Collected below are 9 crystals of space group R-3m that contain hydrogen and their lattice parameter c and mean nearest-neighbour distance, each value the result of a PBEsol calculation in SIESTA 5.4.2.

| crystal | c (Å) | mean nearest-neighbour distance (Å) |
|---|---|---|
| Li2HCl | 16.077 | 2.3021 |
| NaHF2 | 13.631 | 1.4394 |
| TiZnH6 | 12.914 | 1.6599 |
| AgHF2 | 13.764 | 1.4775 |
| Ag2HCl | 18.114 | 2.3360 |
| KHF2 | 14.270 | 1.5218 |
| Na2HCl | 18.367 | 2.5949 |
| Mn2HN | 13.543 | 1.9444 |
| LiHF2 | 13.185 | 1.3664 |

As a rule, mean nearest-neighbour distance and lattice parameter c rise together in this table. The tendency has exceptions, among them TiZnH6 and NaHF2. Although the mean nearest-neighbour distance of TiZnH6 is larger, at 1.6599 Å against 1.4394 Å, its lattice parameter c is smaller: 12.914 Å against 13.631 Å. On average, the lattice parameter c comes to 17.519 Å for the 3 crystals that contain chlorine, and to 13.551 Å for the rest. Looking at lattice parameter c alone, Na2HCl leads with 18.367 Å, and TiZnH6 trails with 12.914 Å.